## Calculated ionisation energy and mean nearest-neighbour distance for single layers

The table below lists the ionisation energy and mean nearest-neighbour distance of 10 single layers, all calculated with r2SCAN in VASP.

| crystal | ionisation energy (eV) | mean nearest-neighbour distance (Å) |
|---|---|---|
| SbAsTe2Se | 5.06 | 2.89 |
| MgSn2O3 | 5.16 | 2.05 |
| SnTe2 | 5.39 | 2.95 |
| Bi3SbTe6 | 5.45 | 3.06 |
| In2Sb4Te3Se6 | 5.57 | 2.81 |
| PbCl2 | 7.60 | 2.92 |
| ZnMoTeO6 | 8.14 | 1.85 |
| CdMoTeO6 | 8.33 | 1.86 |
| CdMoSeO6 | 8.87 | 1.81 |
| CdMoSO6 | 9.14 | 1.74 |

As a rule of thumb, the ionisation energy runs against the mean nearest-neighbour distance here. A crystal whose mean nearest-neighbour distance is larger mostly has an ionisation energy that is lower. One exception is Bi3SbTe6. Its mean nearest-neighbour distance of 3.06 Å is larger than the 2.89 Å of SbAsTe2Se, but its ionisation energy, at 5.45 eV, is higher than that of SbAsTe2Se, at 5.06 eV.

PbCl2 and MgSn2O3 also go against the trend. Although PbCl2 has the larger mean nearest-neighbour distance of the two (2.92 Å versus 2.05 Å), the ionisation energy of PbCl2 is higher: 7.60 eV, compared with 5.16 eV for MgSn2O3. Although SbAsTe2Se and PbCl2 share almost the same mean nearest-neighbour distance, 2.89 Å and 2.92 Å, the ionisation energy of SbAsTe2Se is 5.06 eV and that of PbCl2 is 7.60 eV.